Table of density and mean nearest-neighbour distance for crystals that contain cadmium

For 7 crystals that contain cadmium, the table gives the density and mean nearest-neighbour distance as calculated with r2SCAN+D3(BJ)+SOC. The calculations were run in the unnamed code.

| crystal | structure | density (g/cm³) | mean nearest-neighbour distance (Å) |
|---|---|---|---|
| CdCu2SnS4 | I-42m | 4.85 | 2.342 |
| CdCu2SnSeS3 | Cm | 5.12 | 2.353 |
| CdCu2SnSe2S2 | Fmm2 | 5.37 | 2.373 |
| Cd4Se3S | R3m | 5.43 | 2.598 |
| CdCu2SnSe3S | Cm | 5.60 | 2.381 |
| Zn3CdTe2Se2 | P3m1 | 5.62 | 2.538 |
| CdCu2SnSe4 | I-42m | 5.80 | 2.456 |

The density mostly follows the mean nearest-neighbour distance, so that a larger mean nearest-neighbour distance tends to come with a higher density. This does not hold for Cd4Se3S and CdCu2SnSe4. Although Cd4Se3S has the larger mean nearest-neighbour distance of the two (2.598 Å against 2.456 Å), its density is lower, at 5.43 g/cm³ against 5.80 g/cm³. Of the crystals in the table, Cd4Se3S has the largest mean nearest-neighbour distance, at 2.598 Å, and CdCu2SnS4 has the smallest, at 2.342 Å.